**Films that contain silicon, calculated work function, mean nearest-neighbour distance and density of states near the Fermi level**

Below are work function, mean nearest-neighbour distance and density of states near the Fermi level of 11 films that contain silicon, all computed with PBEsol in Quantum ESPRESSO 7.5.

```
crystal           crystal structure                     film  work function (eV)  mean nearest-neighbour distance (Å)  DOS within 0.2 eV of the Fermi level (states/eV per atom)
WMoSi4(100)                    C2/m                   11.7 Å                4.52                                2.549                                                      0.415
CaSi(100)                         –  11 Å, Ca at the surface                3.54                                2.724                                                      0.543
TiTaSi2Ge2(100)                  C2                    8.5 Å                4.38                                2.583                                                      0.564
W2MoSi6(100)                   Fmmm                    4.5 Å                4.60                                2.529                                                      0.576
Hf2GaSi(100)                 Pmn2_1                    7.4 Å                4.12                                2.585                                                      0.603
TiSi(010)                      Cmmm                   16.5 Å                3.66                                2.616                                                      0.641
NbV2Si6(001)                   C222                   12.8 Å                4.33                                2.482                                                      0.654
TiIrSi2(010)                      –   9 Å, Si at the surface                4.81                                2.385                                                      0.701
Ti2SiGe(100)                      –   7 Å, Ti at the surface                3.99                                2.477                                                      0.712
YTaBe2Si2(11-20)              P-3m1                    3.7 Å                4.25                                2.368                                                      0.809
TiNbSi4(010)                   Amm2                    3.5 Å                4.71                                2.462                                                      0.967
```

By and large, the crystals with the higher density of states near the Fermi level are those with the smaller mean nearest-neighbour distance. Against this tendency, the density of states near the Fermi level of TiSi(010) exceeds that of WMoSi4(100) (0.641 states/eV per atom against 0.415 states/eV per atom), while its mean nearest-neighbour distance is larger: 2.616 Å against 2.549 Å. The highest density of states near the Fermi level belongs to TiNbSi4(010) (0.967 states/eV per atom), the lowest to WMoSi4(100) (0.415 states/eV per atom).